## Table of minimum direct gaps for crystals that contain oxygen

This table holds calculated values of the minimum direct gaps for 13 crystals that contain oxygen. The calculations were done in GPAW at the LDA level. Before these calculations, the structures were relaxed with a different method, PBE. Unlike the other columns, the mean atomic mass needs no calculation of the crystal. The formula fixes it.

| crystal | mean atomic mass (u) | minimum direct gap (eV) |
|---|---|---|
| Cu2O (Pn-3m) | 47.7 | 0.47 |
| TaNbO5 (I4mm) | 50.6 | 1.20 |
| Ga3InO6 (Cm) | 42.0 | 1.21 |
| WO3 (P6/mmm) | 58.0 | 1.26 |
| ZrWO5 (I4mm) | 50.7 | 1.28 |
| SrSnO3 (cubic perovskite) | 50.9 | 1.68 |
| CaSnO3 (cubic perovskite) | 41.4 | 2.25 |
| HfZn2SnO6 (R3) | 52.4 | 2.42 |
| PbTiO3 (P4mm) | 60.6 | 2.76 |
| HfGeO4 (Pnc2) | 52.5 | 2.90 |
| K2Si2Sn2O7 (P-3m1) | 37.2 | 3.11 |
| K2Si2Pb2O7 (P-3) | 50.8 | 3.19 |
| ZrO2 (P4_2/mnm) | 41.1 | 3.45 |

Among these crystals, ZrO2 has the largest minimum direct gap, at 3.45 eV, and Cu2O the smallest minimum direct gap, at 0.47 eV. If we compare the minimum direct gap with the mean atomic mass, no consistent pattern appears for these crystals.